What follows is a table of 11 films that contain oxygen. For each, the electron affinity, ionisation energy and band gap come from calculations with WC, carried out in SIESTA 5.4.2. The atomic positions and cell shapes come from an earlier relaxation with PBE, a different method from the one used for the values themselves.

```
crystal          crystal structure    film  electron affinity (eV)  ionisation energy (eV)  band gap (eV)
LaCuO2(10-10)                 R-3m   6.7 Å                     3.6                   3.997            0.4
NaNbO3(10-11)                  R-3  17.9 Å                     2.6                   6.334            3.8
KCaCO3F(11-20)               P-6m2  12.9 Å                     1.1                   5.459            4.3
Sc2O3(10-11)                  R-3c   4.4 Å                     1.9                   4.828            3.0
La2LuYO6(11-20)               P3m1   7.6 Å                     0.8                   3.961            3.2
TiO2(001)                     Pnma  13.6 Å                     3.9                   6.263            2.4
CrO2(001)                 P4_2/mnm   5.8 Å                     5.7                   6.302            0.6
ZnSnO3(0001)                   R-3  19.1 Å                     5.2                   6.760            1.5
LaYO3(11-20)                  P3m1   5.7 Å                     0.6                   3.646            3.1
MgZnO2(11-20)                 P3m1   8.2 Å                     3.4                   5.521            2.1
VMnO4(100)                  Pmn2_1   8.6 Å                     5.3                   5.565            0.2
```

Crystals with a larger electron affinity tend to have a higher ionisation energy as well. Compare VMnO4(100) and NaNbO3(10-11): the electron affinity is larger for VMnO4(100) (5.3 eV, against 2.6 eV), while the ionisation energy is lower (5.565 eV, against 6.334 eV). The 3 crystals that contain lanthanum have a mean ionisation energy of 3.868 eV, while the rest average 5.879 eV. The highest ionisation energy belongs to ZnSnO3(0001) (6.760 eV), while LaYO3(11-20) has the lowest (3.646 eV).